Formation energy and volume per atom of crystals that contain aluminium

The following table contains calculated formation energy and volume per atom for 12 crystals that contain aluminium. The calculations used SevenNet-l3i5 as implemented in SevenNet.

<table>
<tr><th>crystal</th><th>structure</th><th>formation energy (eV/atom)</th><th>volume per atom (Å³)</th></tr>
<tr><td>LaAlO3</td><td>Imma</td><td>-3.315</td><td>11.146</td></tr>
<tr><td>YAlO3</td><td>Imma</td><td>-3.288</td><td>10.451</td></tr>
<tr><td>Al4CO4</td><td>Cmc2_1</td><td>-2.316</td><td>12.682</td></tr>
<tr><td>AlInCdO4</td><td>Imma</td><td>-1.917</td><td>12.574</td></tr>
<tr><td>YSc2AlN4</td><td>I4/mmm</td><td>-1.565</td><td>11.765</td></tr>
<tr><td>ScHf4AlN2</td><td>P-6m2</td><td>-1.032</td><td>16.534</td></tr>
<tr><td>AlPd</td><td>P2_13</td><td>-0.924</td><td>14.773</td></tr>
<tr><td>Ti3NbAl2C2</td><td>P3m1</td><td>-0.729</td><td>14.188</td></tr>
<tr><td>MnAl3Ni4</td><td>Im-3m</td><td>-0.521</td><td>12.007</td></tr>
<tr><td>AlGa5As6</td><td>P3m1</td><td>-0.363</td><td>23.767</td></tr>
<tr><td>AlIn3As2P2</td><td>R3m</td><td>-0.285</td><td>26.418</td></tr>
<tr><td>TiAl4W</td><td>Amm2</td><td>-0.273</td><td>15.368</td></tr>
</table>

In general, the volume per atom is larger where the formation energy is higher. Contrary to this tendency, the volume per atom of MnAl3Ni4 (12.007 Å³) is smaller than that of ScHf4AlN2 (16.534 Å³), even though the formation energy of MnAl3Ni4 (-0.521 eV/atom) is higher than that of ScHf4AlN2 (-1.032 eV/atom).

Of the crystals listed, TiAl4W has the highest formation energy (-0.273 eV/atom) and LaAlO3 the lowest (-3.315 eV/atom). The mean formation energy is -2.709 eV/atom for the 4 crystals that contain oxygen and -0.712 eV/atom for the rest.